Using VASP 6.6.1 and the HSE06 method, we computed the median optical transition energy, reflectance at 589 nm and density for 7 crystals of two elements, and the table gathers them in one place.

```
crystal            median optical transition energy (eV)  reflectance at 589 nm (%)  density (g/cm³)
FeSi (P2_13)                                         4.7                      40.14             6.62
ScN (zinc blende)                                    7.4                      16.94             3.38
TeO2 (P4_12_12)                                      7.9                      13.39             5.84
SiC (P3m1)                                           8.9                      18.41             3.24
MgO (rock salt)                                     13.6                       6.00             3.62
SiO2 (P3_221)                                       15.9                       3.72             2.54
BeO (P4_2/mnm)                                      16.5                       5.70             2.93
```

The density ranges from 2.54 g/cm³ for SiO2 up to 6.62 g/cm³ for FeSi. As a rule of thumb, the density runs against the median optical transition energy here. A crystal whose median optical transition energy is higher mostly has a density that is lower. The tendency does not hold everywhere. Compared with ScN, TeO2 has a higher median optical transition energy (7.9 eV against 7.4 eV) but a higher density (5.84 g/cm³ against 3.38 g/cm³).